# Band gap and effective electron mass of crystals of space group P1

For 10 crystals of space group P1, the table gives the band gap and effective electron mass as calculated with PBEsol using GPAW 26.7.0. The geometries used here had been relaxed with PBE. The mean atomic mass is not a calculated result but follows from the formula.

```
crystal,mean atomic mass (u),band gap (eV),electron mass (mₑ)
ScAl5WO12,29.25,2.907,3.1
TiSi2GeN4O2,26.47,2.554,1.9
Li3TaTe4O12,45.21,2.982,1.5
ZrSi2SnO8,32.84,3.211,1.4
LaYTa2O8,59.81,2.871,1.2
LiAuS2,67.01,0.324,0.7
HfSiGe2N4O2,43.99,2.754,0.4
ScAl2Ga2N5,30.84,1.840,0.4
CaZnCd2O4,49.28,0.656,0.2
Mg2ZnCdTe4,92.10,1.238,0.1
```

The effective electron mass ranges from 0.1 mₑ for Mg2ZnCdTe4 to 3.1 mₑ for ScAl5WO12. A larger band gap mostly goes with a larger effective electron mass. One exception is ZrSi2SnO8. It has a larger band gap than ScAl5WO12, 3.211 eV against 2.907 eV, but a smaller effective electron mass, 1.4 mₑ against 3.1 mₑ. LaYTa2O8 and TiSi2GeN4O2 form a further exception: LaYTa2O8 has the larger band gap (2.871 eV against 2.554 eV), yet its effective electron mass is smaller than that of TiSi2GeN4O2 (1.2 mₑ against 1.9 mₑ). Averaged over the 7 crystals that contain oxygen, the effective electron mass is 1.4 mₑ, against 0.4 mₑ for the rest.